### Calculated mean nearest-neighbour distance and minimum direct gap of films with (100) faces that contain nitrogen

The table below lists the calculated mean nearest-neighbour distance and minimum direct gap of 11 films with (100) faces that contain nitrogen, obtained with PBEsol in VASP.

```
crystal          crystal structure                    film  mean nearest-neighbour distance (Å)  minimum direct gap (eV)
GaInN2(100)                 Pmn2_1                   6.7 Å                               1.9375                     0.97
Ga3In3As5N(100)                  –  12 Å, N at the surface                               2.3132                     0.61
La2Si3N4O3(100)            P-42_1m                  11.7 Å                               1.7749                     1.94
Ga2PN(100)                  Pmn2_1                   7.0 Å                               1.9927                     1.91
Al2GaN3(100)                Cmc2_1                   4.7 Å                               1.8330                     1.84
GaNO4(100)                     I-4                   6.8 Å                               1.4261                     2.46
CsCSN(100)                    Pnma                  11.9 Å                               1.7804                     4.30
Ga2InN3(100)                Cmc2_1                   5.0 Å                               1.9017                     1.16
InAlN2(100)                 Pmn2_1                   9.9 Å                               1.9177                     1.33
Ga3As2N(100)                  Imm2                   7.5 Å                               2.0852                     1.29
Sc3Al2N5(100)                 C2/m                   8.8 Å                               1.9596                     0.95
```

Broadly, crystals with a larger minimum direct gap tend to have a smaller mean nearest-neighbour distance. Still, there are departures from the trend, such as Ga2PN(100) and Ga2InN3(100). Here Ga2PN(100) has the larger minimum direct gap, at 1.91 eV against 1.16 eV, while its mean nearest-neighbour distance is larger, at 1.9927 Å against 1.9017 Å. The 4 crystals that contain indium have a mean minimum direct gap of 1.02 eV, compared with 2.10 eV for the rest. Among these crystals, CsCSN(100) has the largest minimum direct gap at 4.30 eV, while Ga3In3As5N(100) has the smallest at 0.61 eV.